**Calculated mean nearest-neighbour distance and band gap of crystals that contain silver**

Below, 7 crystals that contain silver are listed together with their mean nearest-neighbour distance and band gap, which were obtained from PBEsol+U calculations in SIESTA.

<table>
<tr><th>crystal</th><th>structure</th><th>mean nearest-neighbour distance (Å)</th><th>band gap (eV)</th></tr>
<tr><td>CrAgMoBiO8</td><td>I-4</td><td>1.845</td><td>1.36</td></tr>
<tr><td>Cr2AgBiO8</td><td>I-4</td><td>1.796</td><td>1.43</td></tr>
<tr><td>AgReO4</td><td>I4_1/a</td><td>1.869</td><td>1.77</td></tr>
<tr><td>Na3AgO2</td><td>R-3c</td><td>2.181</td><td>1.87</td></tr>
<tr><td>Na6CuAgO4</td><td>R-3</td><td>2.104</td><td>1.91</td></tr>
<tr><td>AgMo2BiO8</td><td>I-4</td><td>1.905</td><td>1.91</td></tr>
<tr><td>LaTi2AgO6</td><td>P4/mmm</td><td>2.092</td><td>2.20</td></tr>
</table>

For LaTi2AgO6 a band gap of 2.20 eV was obtained, the largest in the set, and for CrAgMoBiO8 one of 1.36 eV, the smallest. Crystals with a larger mean nearest-neighbour distance tend to have a larger band gap as well. This tendency is not followed by Na3AgO2 and LaTi2AgO6. Although Na3AgO2 has the larger mean nearest-neighbour distance (2.181 Å, compared with 2.092 Å for LaTi2AgO6), its band gap of 1.87 eV is smaller than the 2.20 eV of LaTi2AgO6. For the 3 entries that contain bismuth, the mean band gap comes to 1.57 eV. The other entries give a mean of 1.94 eV.